This table collects maximum zone-centre phonon frequency without LO shift, formation energy, bulk modulus and Poisson's ratio for 18 crystals that contain tellurium, each calculated with SevenNet-0+D3(BJ) in SevenNet 0.13.0.

\begin{tabular}{lrrrr}
\hline
crystal & max. phonon at Γ, no LO shift (cm⁻¹) & formation energy (eV/atom) & bulk modulus (GPa) & Poisson's ratio \\
\hline
Sr2CdTeO6 (C2/m) & 697.76 & -2.09 & 114.0 & 0.3706 \\
Cs2CdTe2O6 (R-3m) & 732.81 & -1.42 & 42.1 & 0.3286 \\
ScSbTeSe2 (R3m) & 236.51 & -0.88 & 42.4 & 0.3168 \\
SrLi3InTe4 (P-43m) & 329.87 & -0.71 & 25.7 & 0.3522 \\
Al4TeSeS2 (P3m1) & 456.57 & -0.64 & 25.6 & 0.2987 \\
ScBi2SbTe4Se2 (Pm) & 188.13 & -0.50 & 37.2 & 0.3589 \\
W4Te3Se5 (Cm) & 275.45 & -0.45 & 56.6 & 0.3711 \\
Zn2CdHgTe2Se2 (Cmm2) & 183.22 & -0.40 & 49.3 & 0.3899 \\
In2TeSe (P-3m1) & 219.22 & -0.37 & 28.7 & 0.3850 \\
Bi2Sb2Te3S3 (R3m) & 225.67 & -0.32 & 43.6 & 0.3796 \\
Bi3SbTe4S2 (Cm) & 217.63 & -0.29 & 42.1 & 0.3608 \\
BiSbTeSe2 (R3m) & 174.96 & -0.29 & 45.0 & 0.3503 \\
CdHgTeS (P3m1) & 247.80 & -0.28 & 43.4 & 0.4442 \\
Sb4Te2Se3S (Cm) & 218.17 & -0.26 & 38.6 & 0.3733 \\
In2BiSbTe6 (R3m) & 162.01 & -0.25 & 41.3 & 0.3968 \\
BiSbTe3 (Cm) & 156.78 & -0.20 & 41.5 & 0.3655 \\
BiSb3Te5Se (Cm) & 166.51 & -0.19 & 42.7 & 0.3675 \\
CdHg4Te5 (I-4m2) & 144.27 & -0.16 & 39.8 & 0.4152 \\
\hline
\end{tabular}

As a rule, the entries with a higher maximum zone-centre phonon frequency without LO shift are those with a lower formation energy. The trend does not hold for CdHgTeS and ScBi2SbTe4Se2. Although the maximum zone-centre phonon frequency without LO shift of CdHgTeS is higher (247.80 cm⁻¹ versus 188.13 cm⁻¹), its formation energy is higher (−0.28 eV/atom versus −0.50 eV/atom). At the top of the range in formation energy stands CdHg4Te5 with −0.16 eV/atom. At the bottom stands Sr2CdTeO6 with −2.09 eV/atom.